### Minimum direct gap, electron affinity and ionisation energy of films that contain silicon

Take 11 films that contain silicon. Their minimum direct gap, electron affinity and ionisation energy were worked out with HSE06@PBE in GPAW, and that is what the table shows. The crystal structures were relaxed beforehand with PBEsol, and these calculations start from those structures.

| crystal | crystal structure | film | minimum direct gap (eV) | electron affinity (eV) | ionisation energy (eV) |
|---|---|---|---|---|---|
| Si2CN4(100) | Aea2 | 5.5 Å | 5.088 | 2.321 | 7.3 |
| MgSiO3(100) | C2/m | 20.7 Å | 5.138 | 2.816 | 7.9 |
| Si3Ge(100) | Pmn2_1 | 5.8 Å, H-capped | 2.143 | 2.997 | 5.1 |
| Si2Ge(11-20) | P3m1 | 5.9 Å, H-capped | 2.157 | 3.002 | 5.2 |
| SiO2(001) | C2/c | 3.4 Å | 6.735 | 3.128 | 9.7 |
| Si3H(0001) | – | 10 Å, H-capped, H at the surface | 2.179 | 3.457 | 4.9 |
| ZnSiN2(11-20) | P3m1 | 6.1 Å | 2.753 | 3.634 | 6.4 |
| Si3GeC2(100) | C2 | 9.9 Å | 1.071 | 4.466 | 5.5 |
| SiGeO4(010) | Pc | 21.2 Å | 4.902 | 4.506 | 9.4 |
| SnSiO4(010) | Pc | 10.7 Å | 4.690 | 4.800 | 9.3 |
| Si3F(0001) | – | 10 Å, H-capped, F at the surface | 1.751 | 5.325 | 6.6 |

If you run down the column, SiO2(001) has the largest minimum direct gap at 6.735 eV, and Si3GeC2(100) has the smallest at 1.071 eV. There is a tendency here: where the ionisation energy is higher, the minimum direct gap is usually larger too.

An exception is Si3GeC2(100): its ionisation energy is higher than that of Si3H(0001) (5.5 eV against 4.9 eV), yet its minimum direct gap is smaller (1.071 eV against 2.179 eV). The 4 crystals that contain oxygen have a mean minimum direct gap of 5.366 eV, while the others average 2.449 eV.